I ran PBEsol calculations in Quantum ESPRESSO for 13 crystals of four elements, and the table gives their mean nearest-neighbour distance and effective hole mass. Unlike the other columns, the mean atomic mass follows from the formula alone and needs no calculation.

```
crystal      structure  mean nearest-neighbour distance (Å)  hole mass (mₑ)  mean atomic mass (u)
ScAl2GaN4         P3m1                                 1.93           0.844                 28.08
YScAl2N4          P2/m                                 2.14           0.463                 30.48
Y2ScAlO6         P-6m2                                 2.01           1.398                 34.57
HfGe2SnO8         Cmmm                                 1.93           1.542                 47.54
BaSc2HfO6        I-42m                                 2.13           1.098                 50.17
Al4SbAs2P         Pmm2                                 2.44           0.346                 51.31
Al2Ga2As3P          Cm                                 2.41           0.178                 56.14
Al3InSb2As2       Pmm2                                 2.56           0.126                 73.64
Sc2GaInSe6          R3                                 2.61           0.780                 74.83
NaLiGa2Te4       P-42c                                 2.69           0.381                 84.97
NbAg3Te2S2        Cmm2                                 2.48           0.457                 91.98
SrHf2PbSe6        Amm2                                 2.70           0.260                112.56
CsSnI2Br          Pmmm                                 3.22           0.278                117.06
```

The mean nearest-neighbour distance and the mean atomic mass tend to move together in this set: crystals with a larger mean nearest-neighbour distance usually have a higher mean atomic mass. YScAl2N4 does not follow this: its mean nearest-neighbour distance is larger than that of HfGe2SnO8 (2.14 Å against 1.93 Å), yet its mean atomic mass is lower (30.48 u against 47.54 u). Although Al4SbAs2P and NbAg3Te2S2 match closely in mean nearest-neighbour distance (2.44 Å against 2.48 Å), their mean atomic mass is clearly different (51.31 u against 91.98 u).

Not all of these crystals are known to be makeable, and some exist only on paper. Calculations like these do not settle that.